## Net spin moment per atom and band gap of crystals of space group P-3m1 that contain oxygen

VASP was used to calculate net spin moment per atom and band gap at the r2SCAN level for 10 crystals of space group P-3m1 that contain oxygen, and the table reports the values obtained.

| crystal | net moment per atom (μB) | band gap (eV) |
|---|---|---|
| Ba3Ta2NiO9 | 0.13 | 3.01 |
| Eu2O3 | 2.40 | 0.15 |
| Ba2SrFe3O9 | 0.80 | 0.00 |
| Ba3Ta2CoO9 | 0.20 | 0.00 |
| Ba2MnCoO6 | 0.40 | 0.00 |
| BaSr2Fe3O9 | 0.79 | 0.00 |
| Pr2O3 | 0.80 | 0.29 |
| Gd2SeO2 | 2.80 | 2.20 |
| BaSrMn2O6 | 0.60 | 1.20 |
| CsVMo2O8 | 0.17 | 0.00 |

No clear relation between band gap and net spin moment per atom is seen in this table.

Whether each of these crystals can actually be made is not determined by such calculations. Some are known only on paper.